For 7 films with (010) faces that contain oxygen, the ionisation energy, minimum direct gap and electron affinity were calculated with PBE using the unnamed plane-wave code, and the results are given in the following table.

```
crystal         crystal structure                     film  ionisation energy (eV)  minimum direct gap (eV)  electron affinity (eV)
YTaO4(010)                   P2/c                   16.6 Å                    7.53                    4.251                    3.39
Ta2O5(010)                   Pmmn                    6.6 Å                    5.61                    3.022                    3.59
MgZn2O3(010)                    –  15 Å, Zn at the surface                    6.09                    1.612                    4.50
Zr2SO3(010)                     –   10 Å, S at the surface                    6.94                    2.284                    4.69
Ga2SiGeO7(010)                 Cm                    4.1 Å                    6.13                    0.586                    5.54
SiGeO4(010)                P2_1/c                    6.6 Å                    8.45                    2.887                    5.57
Sn3PbO8(010)                 Cmmm                    6.9 Å                    7.60                    0.639                    7.00
```

Crystals with a larger electron affinity tended to have a smaller minimum direct gap. Compared with MgZn2O3(010), SiGeO4(010) had a larger electron affinity, 5.57 eV against 4.50 eV, and yet a larger minimum direct gap, 2.887 eV against 1.612 eV, contrary to the tendency. The minimum direct gap ranged from 0.586 eV for Ga2SiGeO7(010) to 4.251 eV for YTaO4(010). Although their electron affinity was almost identical, 5.54 eV for Ga2SiGeO7(010) and 5.57 eV for SiGeO4(010), the two differed clearly in minimum direct gap, with 0.586 eV against 2.887 eV.